### Survey of films that contain tin: mean nearest-neighbour distance, minimum direct gap and surface energy

Calculations with PBE in the unnamed plane-wave code give the mean nearest-neighbour distance, minimum direct gap and surface energy of the 12 films that contain tin listed below.

| crystal | crystal structure | film | mean nearest-neighbour distance (Å) | minimum direct gap (eV) | surface energy (J/m²) |
|---|---|---|---|---|---|
| Tl2SnCl6(111) | Fm-3m | 11.9 Å | 2.663 | 2.62 | 0.02 |
| CdSn2O3(100) | C2/m | 9.1 Å | 2.156 | 1.56 | 0.43 |
| SnSiO4(010) | Cmmm | 16.3 Å | 1.860 | 1.44 | 1.08 |
| SnPbTeS(11-20) | R3m | 4.4 Å | 2.747 | 1.42 | 0.13 |
| SnPbSe2(11-20) | R-3m | 4.3 Å | 2.793 | 1.42 | 0.15 |
| HfSnO4(010) | Cmmm | 10.4 Å | 2.038 | 1.31 | 1.18 |
| MgSnO3(11-20) | R-3 | 10.7 Å | 2.032 | 1.31 | 1.42 |
| SnSe2(110) | I-42d | 17.8 Å | 2.537 | 1.11 | 0.41 |
| NaSnP(11-20) | P6_3mc | 7.9 Å | 2.666 | 0.96 | 0.52 |
| SnPbTe2(010) | C2/m | 4.6 Å | 3.004 | 0.93 | 0.16 |
| Si3Ge2Sn2C3(11-20) | R3m | 3.6 Å | 1.999 | 0.76 | 0.64 |
| HgSnCO(11-20) | R3m | 10.9 Å | 2.056 | 0.40 | 0.93 |

MgSnO3(11-20) has the highest surface energy in the table, 1.42 J/m², and Tl2SnCl6(111) has the lowest, at 0.02 J/m². There is a tendency for the surface energy to be lower in crystals whose mean nearest-neighbour distance is larger. The tendency does not hold for SnPbTe2(010) and Tl2SnCl6(111). The mean nearest-neighbour distance of SnPbTe2(010) is larger (3.004 Å against 2.663 Å), but its surface energy is higher (0.16 J/m² against 0.02 J/m²). Another exception: HfSnO4(010) has a larger mean nearest-neighbour distance than Si3Ge2Sn2C3(11-20) (2.038 Å against 1.999 Å), yet its surface energy is higher, 1.18 J/m² compared with 0.64 J/m². The 5 crystals that contain oxygen have a mean surface energy of 1.01 J/m², the others one of 0.29 J/m².